### Calculated change in volume per atom and distance to the site's neighbours for point defects in crystals that contain sulfur

For 9 point defects in crystals that contain sulfur, change in volume per atom and distance to the site's neighbours were computed at the r2SCAN level with VASP, as listed below.

| crystal | crystal structure | defect | change in volume (%) | mean distance to neighbours (Å) |
|---|---|---|---|---|
| Zn5Cd3S8 | P3m1 | 12.5% Cl | 4.120 | 2.6556 |
| HgS | zinc blende | 12.5% Pb | 4.062 | 2.7788 |
| SnPb4Te2S3 | Fmm2 | Sb-doped, cell of 30 atoms | 2.407 | 3.1319 |
| Mg2Zn2Se3S | P3m1 | 12.5% Al | 0.980 | 2.4439 |
| Cd3SeS2 | Cmc2_1 | 5.56% Al | -0.358 | 2.3643 |
| CdS | zinc blende | Ti-doped, cell of 32 atoms | -0.458 | 2.4593 |
| InS | Pnnm | 6.25% Pb | -0.808 | 2.7905 |
| Sn2Pb3Se4S | R3m | 8.33% P | -1.715 | 2.9133 |
| Cd5Te4S | R3m | Li-doped, cell of 30 atoms | -1.825 | 2.6388 |

Distance to the site's neighbours and change in volume per atom look unrelated across these entries. Zn5Cd3S8 with 12.5% Cl: distance to the site's neighbours 2.6556 Å, change in volume per atom 4.120 %. Li-doped Cd5Te4S: distance to the site's neighbours 2.6388 Å, change in volume per atom -1.825 %. Close in distance to the site's neighbours, far apart in change in volume per atom.